## Crystals that contain silver, calculated maximum zone-centre phonon frequency without LO shift, density and mean nearest-neighbour distance

This table covers 9 crystals that contain silver. Listed are maximum zone-centre phonon frequency without LO shift, density and mean nearest-neighbour distance, calculated at the PET-OMat-S level with UPET 0.3.1.

\begin{tabular}{lrrrr}
\hline
crystal & structure & max. phonon at Γ, no LO shift (cm⁻¹) & density (g/cm³) & mean nearest-neighbour distance (Å) \\
\hline
MnAgO2 & P6\_3/mmc & 554.06 & 6.2 & 2.071 \\
AlCuAg & Pmmm & 310.73 & 6.0 & 2.614 \\
AlCu2Ag & P2/m & 288.57 & 7.7 & 2.669 \\
InAgAsCl & I2\_12\_12\_1 & 239.35 & 4.6 & 2.587 \\
AlCuAgPt & Pmmm & 236.55 & 11.1 & 2.661 \\
AgW4 & Fmmm & 200.04 & 17.0 & 2.737 \\
Ni4AgAuSn2 & R3m & 188.71 & 10.7 & 2.680 \\
AgAu2Pd & F-43m & 153.41 & 14.6 & 2.821 \\
AgCl & rock salt & 94.88 & 5.4 & 2.802 \\
\hline
\end{tabular}

Of all entries, MnAgO2 shows the highest maximum zone-centre phonon frequency without LO shift and AgCl the lowest: 554.06 cm⁻¹ against 94.88 cm⁻¹. The table shows a tendency for maximum zone-centre phonon frequency without LO shift to be lower where mean nearest-neighbour distance is larger. The tendency does not hold for AlCuAg and InAgAsCl. With mean nearest-neighbour distance values of 2.614 Å and 2.587 Å, the maximum zone-centre phonon frequency without LO shift of AlCuAg is higher: 310.73 cm⁻¹ against 239.35 cm⁻¹.

These calculations do not show whether all of these crystals can be made. Some exist only on paper.